### Calculated volume per atom and shear modulus for crystals of space group P4/mmm

The table below lists volume per atom and shear modulus for 6 crystals of space group P4/mmm. All values are calculated, using r2SCAN in the unnamed plane-wave code.

```
crystal      volume per atom (Å³)  shear modulus (GPa)
AlRu2Si                    12.715               135.25
Al6Ni3PtRu2                12.759                97.71
Hf2AlCu                    17.480                51.37
YScCu2                     18.873                38.73
ThSc                       28.537                30.11
NaLi2TlTe3                 32.306                 9.51
```

For shear modulus, AlRu2Si is at the top with 135.25 GPa. NaLi2TlTe3 is at the bottom with 9.51 GPa. If you rank the crystals by volume per atom and then by shear modulus, one list is the other turned around.